Calculated band gap and volume per atom of crystals of space group Imm2 that contain arsenic

We calculate the band gap and volume per atom of 10 crystals of space group Imm2 that contain arsenic with WC, using SIESTA, and collect the results in the table below.

| crystal | band gap (eV) | volume per atom (Å³) |
|---|---|---|
| Al3As2P | 1.370 | 22.4 |
| Al2GaAsP2 | 1.369 | 21.5 |
| Al5As3P2 | 1.326 | 22.2 |
| Ga3As2P | 0.796 | 22.2 |
| Ga3In2As5 | 0.000 | 25.4 |
| Ga5Sb2As3 | 0.000 | 25.4 |
| In3SbAsP | 0.000 | 29.8 |
| GaIn2SbAs2 | 0.000 | 28.8 |
| In5Sb2As3 | 0.000 | 31.0 |
| In3As2N | 0.000 | 23.7 |

Of all entries, In5Sb2As3 shows the largest volume per atom (31.0 Å³) and Al2GaAsP2 the smallest (21.5 Å³). Sort the table by band gap, and the volume per atom mostly decreases along it.

Al3As2P and Al5As3P2 go against the tendency. The band gap of Al3As2P is larger (1.370 eV, compared with 1.326 eV), and still its volume per atom is larger: 22.4 Å³ compared with 22.2 Å³. Averaged over the 4 crystals that contain antimony, the volume per atom comes to 28.8 Å³. The other crystals give a mean of 22.9 Å³.